# Calculated surface energy, maximum atomic orbital moment and density of states near the Fermi level for films that contain nickel

Listed are 7 films that contain nickel with their surface energy, maximum atomic orbital moment and density of states near the Fermi level, all calculated with PBEsol+SOC as implemented in VASP. Before these calculations, all structures had been relaxed with PBEsol.

```
crystal	crystal structure	film	surface energy (J/m²)	max. orbital moment of an atom (μB)	DOS within 0.2 eV of the Fermi level (states/eV per atom)
InNi3(10-10)	P6_3/mmc	4.6 Å	1.532	0.04	1.31
Co4Ni(001)	C2/m	10.5 Å	3.098	0.12	1.28
FeNi3(311)	Cu3Au type	4.2 Å	2.737	0.08	1.08
CoNi2(0001)	P-3m1	12.0 Å	2.204	0.07	1.30
MnGaNi2(100)	I4/mmm	3.7 Å	2.044	0.02	0.60
FeNi(110)	P4/mmm	8.7 Å	2.744	0.07	0.89
CoNi(11-20)	WC type	3.7 Å	2.872	0.10	1.78
```

The surface energy ranges from 1.532 J/m² for InNi3(10-10) to 3.098 J/m² for Co4Ni(001). Where the maximum atomic orbital moment is larger, the surface energy is mostly higher too. The tendency does not hold for InNi3(10-10) and MnGaNi2(100). With a larger maximum atomic orbital moment (0.04 μB against 0.02 μB), InNi3(10-10) still has a lower surface energy (1.532 J/m² against 2.044 J/m²).